This table gives ionisation energy, mean nearest-neighbour distance, electron affinity and minimum direct gap for 8 films with (100) faces. None of these values are measured. They come from optB88-vdW calculations carried out in CP2K 2026.2.

| crystal | crystal structure | film | ionisation energy (eV) | mean nearest-neighbour distance (Å) | electron affinity (eV) | minimum direct gap (eV) |
|---|---|---|---|---|---|---|
| NaBF4(100) | Cmcm | 6.8 Å | 9.74 | 1.5635 | 1.83 | 8.0 |
| HfSnO4(100) | Cmmm | 10.2 Å | 7.54 | 2.0348 | 6.68 | 0.9 |
| TiO2(100) | I4_1/amd | 7.6 Å | 7.50 | 1.8657 | 5.20 | 2.8 |
| ZrO2(100) | P4_2/nmc | 8.9 Å | 5.59 | 2.0740 | 2.60 | 3.0 |
| RbAuI3(100) | C2/m | 11.7 Å | 5.19 | 2.9039 | 4.66 | 0.6 |
| HfNF(100) | Pmn2_1 | 6.6 Å | 5.11 | 1.9800 | 2.79 | 2.3 |
| Sc2GeTe2Se2(100) | Imm2 | 8.5 Å | 4.91 | 2.6872 | 4.30 | 0.6 |
| SrS3(100) | Aea2 | 10.1 Å | 4.73 | 2.3338 | 3.84 | 0.9 |

Looking at the mean nearest-neighbour distance column, the largest value is 2.9039 Å for RbAuI3(100) and the smallest is 1.5635 Å for NaBF4(100). The minimum direct gap and the mean nearest-neighbour distance tend to move in opposite directions here: a larger minimum direct gap usually comes with a smaller mean nearest-neighbour distance. The trend does not hold for ZrO2(100) and HfNF(100). The minimum direct gap is 3.0 eV for ZrO2(100) and 2.3 eV for HfNF(100), while the mean nearest-neighbour distance is 2.0740 Å and 1.9800 Å respectively, so the mean nearest-neighbour distance of ZrO2(100) is larger.